A table of minimum direct gaps for crystals with the wurtzite structure

Here are the minimum direct gaps I calculated for 12 crystals with the wurtzite structure, using B3LYP as implemented in PySCF. Before these calculations, the structures were relaxed with PBEsol. The mean atomic mass in the table is not a result of the calculations but follows directly from the formula.

```
crystal  minimum direct gap (eV)  mean atomic mass (u)
AlN                          6.2                 20.49
BP                           4.3                 20.89
ZnS                          3.7                 48.72
GaN                          3.5                 41.87
ZnSe                         2.7                 72.18
ZnTe                         2.7                 96.49
ZnO                          2.6                 40.69
GaAs                         1.5                 72.32
CdO                          1.2                 64.20
InN                          1.0                 64.41
HgTe                         0.5                164.09
InSb                         0.4                118.29
```

AlN comes out with the largest minimum direct gap in the table (6.2 eV), and InSb with the smallest minimum direct gap (0.4 eV). The mean atomic mass tends to move opposite to the minimum direct gap, in the sense that crystals whose minimum direct gap is larger mostly have a lower mean atomic mass. Not every pair fits, though. ZnTe has a minimum direct gap of 2.7 eV and CdO one of 1.2 eV, so ZnTe is the one with the larger minimum direct gap, and still its mean atomic mass of 96.49 u is higher than the 64.20 u of CdO. The same happens with ZnS and ZnO. At 3.7 eV, ZnS has a larger minimum direct gap than ZnO (2.6 eV), but its mean atomic mass (48.72 u) is still higher than that of ZnO (40.69 u). With each step down the group for the one element that changes, the minimum direct gap decreases, as the series AlN 6.2 eV, GaN 3.5 eV, InN 1.0 eV shows.